Using the unnamed code, the maximum shift of a host atom, outward shift of the neighbours and density of states near the Fermi level were calculated at the r2SCAN level for 13 silicon vacancies in crystals that contain silicon, and the values are summarised in the following table.

\begin{tabular}{lrrrrr}
\hline
crystal & crystal structure & defect & max. shift of a host atom (Å) & mean outward shift of neighbours (Å) & DOS within 0.4 eV of the Fermi level (states/eV per atom) \\
\hline
CoSi2 & fluorite & Si vacancy, cell of 23 atoms & 0.02 & -0.02 & 0.4 \\
CoNi3Si8 & Cmmm & Si vacancy (next to 2 Co, 2 Ni and 6 Si), cell of 23 atoms & 0.05 & 0.00 & 0.2 \\
TaWSi4 & C2/m & Si vacancy (next to 5 Si, 3 Ta and 2 W), cell of 35 atoms & 0.08 & 0.02 & 0.3 \\
Nb3WSi8 & Immm & Si vacancy (site 1 of 3), cell of 35 atoms & 0.11 & 0.04 & 0.3 \\
Co2NiSi6 & I4/mmm & Si vacancy (next to 4 Co), cell of 44 atoms & 0.12 & -0.12 & 0.2 \\
HfTi7Si8 & Pm & Si vacancy (site 7 of 8), cell of 31 atoms & 0.15 & -0.02 & 0.5 \\
Sc4Ir7Si6 & Im-3m & Si vacancy, cell of 33 atoms & 0.22 & 0.04 & 0.5 \\
MoSiC2 & P3m1 & Si vacancy (site 1 of 2), cell of 31 atoms & 0.23 & 0.20 & 0.4 \\
Hf4Ti3IrSi8 & Pm & Si vacancy (site 6 of 8), cell of 31 atoms & 0.29 & 0.03 & 0.4 \\
Ba5Si3 & P4/ncc & Si vacancy (next to 1 Si), cell of 31 atoms & 0.30 & -0.02 & 0.5 \\
ZrTiSi4 & Amm2 & Si vacancy (site 1 of 4), cell of 29 atoms & 0.32 & -0.06 & 0.3 \\
HfMoSi2C4 & P3m1 & Si vacancy (site 1 of 2), cell of 31 atoms & 0.40 & 0.32 & 0.3 \\
Si5C & I-4m2 & Si vacancy (site 2 of 3), cell of 53 atoms & 0.47 & -0.31 & 0.1 \\
\hline
\end{tabular}

We find no evident correlation between the maximum shift of a host atom and the outward shift of the neighbours across these crystals. The 3 crystals that contain carbon have a mean maximum shift of a host atom of 0.37 Å, compared with 0.17 Å for the remainder.